The mean nearest-neighbour distance and formation energy given here for 19 crystals that contain hafnium were obtained by calculation, using r2SCAN as implemented in VASP.

```
crystal,mean nearest-neighbour distance (Å),formation energy (eV/atom)
SrMgHfTiO6 (F-43m),2.12,-3.217
Ba2ScHfO6 (Fm-3m),2.25,-3.425
Hf7TaSi8 (Pmmm),2.68,-0.415
HfTa2NbMo4 (P4/mmm),2.80,-0.118
HfMoAs2O2 (C2/m),2.15,-1.526
Hf3Ti3Mo2N4 (C2),2.08,-1.164
Ba3HfTiO7 (I4mm),2.20,-3.488
Zr3HfSn4S16 (P2/m),2.56,-1.089
Hf3NbN4 (Pm-3m),2.24,-1.784
HfTiTaRuO8 (P-1),1.98,-2.890
HfTiMo2S8 (C2/m),2.43,-1.103
KLaHfTiO6 (F-43m),2.14,-3.450
ZrHf2NbO8 (P2),2.05,-3.521
Zr3HfCN3 (R3m),2.28,-1.793
ZrHf3Nb4N8 (P-6m2),2.22,-1.620
Hf2TiNbSi8 (Pmm2),2.53,-0.505
Zr3Hf4TiO4 (Cm),2.27,-1.922
ZrHf2TiSi4 (Pmm2),2.65,-0.489
Ba2SrHf3O9 (P4/mmm),2.24,-3.743
```

The formation energy ranges from −3.743 eV/atom for Ba2SrHf3O9 to −0.118 eV/atom for HfTa2NbMo4. Looking at the formation energy and the mean nearest-neighbour distance side by side, the two tend to rise together. Compare Hf3Ti3Mo2N4 with Ba2ScHfO6. Although Hf3Ti3Mo2N4 has the higher formation energy (−1.164 eV/atom, against −3.425 eV/atom for Ba2ScHfO6), its mean nearest-neighbour distance of 2.08 Å is smaller than the 2.25 Å of Ba2ScHfO6. The same kind of exception appears for HfTiTaRuO8 and Ba2SrHf3O9. Although HfTiTaRuO8 has the higher formation energy, with −2.890 eV/atom against −3.743 eV/atom, the mean nearest-neighbour distance of HfTiTaRuO8 is smaller, at 1.98 Å compared with 2.24 Å for Ba2SrHf3O9. For the 9 crystals in the table that contain oxygen, the formation energy averages −3.020 eV/atom, while the remaining crystals average −1.008 eV/atom.